### Computed maximum gap near the Fermi level and maximum shift of a host atom for a set of point defects in crystals that contain aluminium

This section reports the maximum gap near the Fermi level and maximum shift of a host atom of 16 point defects in crystals that contain aluminium. The values were calculated with VASP 6.6.1, using r2SCAN.

```
crystal,crystal structure,defect,max. gap near the Fermi level (eV),max. shift of a host atom (Å)
Al5AsP4,Imm2,"P-on-Al antisite (next to 2 As and 2 P), cell of 30 atoms",1.174,0.10
Sc3Al2N5,C2/m,"He interstitial, cell of 31 atoms",1.156,0.12
AlInAsP,P3m1,"P-on-Al antisite, cell of 36 atoms",0.544,0.12
Al2GaAs3,P3m1,"Al vacancy (site 1 of 2), cell of 23 atoms",1.155,0.12
Sc3AlN4,C2/m,"N vacancy (next to 2 Al and 4 Sc), cell of 47 atoms",0.589,0.13
Al2In3As2P3,Cm,"P-on-In antisite (site 2 of 3), cell of 30 atoms",0.585,0.14
GaAlP2,P3m1,"P vacancy (next to 3 Al and 1 Ga), cell of 35 atoms",0.880,0.17
Al3SbAs2,I-4m2,"Al-on-Sb antisite, cell of 54 atoms",0.711,0.17
Al4As3P,P-43m,"Al vacancy, cell of 31 atoms",0.991,0.17
Al2O3,C2/m,"O vacancy (site 3 of 3), cell of 29 atoms",3.901,0.20
Al5Ga3Sb8,Cm,"Al vacancy (site 3 of 4), cell of 31 atoms",0.480,0.23
Al3Sb2P,Imm2,"P-on-Sb antisite, cell of 30 atoms",1.251,0.23
Al5GaP6,P31m,"P vacancy (site 1 of 3), cell of 35 atoms",1.194,0.25
AlGa4Sb5,Imm2,"Ga vacancy (site 1 of 2), cell of 29 atoms",0.458,0.36
Al4AsP3,Cm,"As interstitial, cell of 49 atoms",1.014,1.01
SrAlGeH,P3m1,"Al vacancy, cell of 35 atoms",0.899,1.01
```

The smallest maximum gap near the Fermi level was calculated for the Ga vacancy in AlGa4Sb5, 0.458 eV, whereas the O vacancy in Al2O3 reaches the largest maximum gap near the Fermi level in the set, 3.901 eV. No clear relation between maximum shift of a host atom and maximum gap near the Fermi level is apparent in this table.